# Electron affinity and band gap across films with (100) faces

The table lists 12 films with (100) faces with their electron affinity and band gap. I calculated all values with optB88-vdW in CP2K. Before these calculations, all structures were relaxed with PBEsol.

| crystal | crystal structure | film | electron affinity (eV) | band gap (eV) |
|---|---|---|---|---|
| Li2SnO3(100) | Cmc2_1 | 10.1 Å | 3.9 | 2.6 |
| Si2Ge(100) | C2/m | 17.5 Å, H-capped | 3.9 | 0.9 |
| Ga3SbAs2(100) | Imm2 | 8.2 Å | 3.9 | 0.9 |
| Al2InP3(100) | I-4m2 | 4.0 Å | 4.0 | 2.0 |
| CsScF4(100) | I-4m2 | 8.1 Å | 2.0 | 6.3 |
| Hf3S2O4(100) | – | 8 Å, S at the surface | 5.2 | 1.6 |
| Zn5TeSe2S2(100) | Imm2 | 6.0 Å | 3.9 | 1.4 |
| HfO2(100) | – | 8 Å, O at the surface | 3.4 | 4.1 |
| In5SbP4(100) | I-4m2 | 4.3 Å | 3.8 | 1.0 |
| ZrTiO4(100) | Pmn2_1 | 7.8 Å | 3.7 | 3.9 |
| ZnCd4Se3S2(100) | Imm2 | 8.3 Å | 4.3 | 1.6 |
| Sr2ZnAsP(100) | Cmc2_1 | 4.2 Å | 2.8 | 0.2 |

CsScF4(100) has the largest band gap here (6.3 eV), while Sr2ZnAsP(100) has the smallest (0.2 eV). Across this table, knowing the band gap says little about the electron affinity. For the 3 entries that contain phosphorus, the mean band gap comes to 1.1 eV. For the others it is 2.6 eV.